### Computed formation energy and bulk modulus of selected crystals that contain nitrogen

The table below gives the formation energy and bulk modulus of 16 crystals that contain nitrogen, all calculated with PET-OMat-S+D3(BJ) in UPET.

```
crystal       structure  formation energy (eV/atom)  bulk modulus (GPa)
Si3N4             I-43d                     −1.2080               260.0
Si3Ge3N8             R3                     −0.6711               224.2
InBN2             P-4m2                     −0.1000               207.6
YSc4Al2N7           R3m                     −1.7993               204.8
Hf2GeN4            Imma                     −1.0905               189.3
MgZrN2             R-3m                     −1.5807               185.6
B2PN                 Cm                     −0.4380               184.3
ScInN2               C2                     −0.9633               183.7
Y2ScGaN4            R3m                     −1.4702               177.4
Y2ScGaN4           C2/m                     −1.4519               174.9
MgZn2Si3N6           Cm                     −0.7665               166.8
Ge2SnN4          P2_1/m                     −0.0494               154.2
Mg2SiSnN4          Aem2                     −0.8601               143.4
Mg4SiGeSn2N8         P1                     −0.7261               139.9
Y2GaN3               R3                     −1.2300               125.0
Al2B2AsPN2        P-6m2                     −0.3097                86.8
```

The formation energy is highest for Ge2SnN4 and lowest for YSc4Al2N7, the two values being −0.0494 eV/atom and −1.7993 eV/atom. Within this set, knowing the bulk modulus of a crystal says little about its formation energy. Averaged over the 3 crystals that contain boron, the formation energy is −0.2826 eV/atom. The remaining crystals average −1.0667 eV/atom.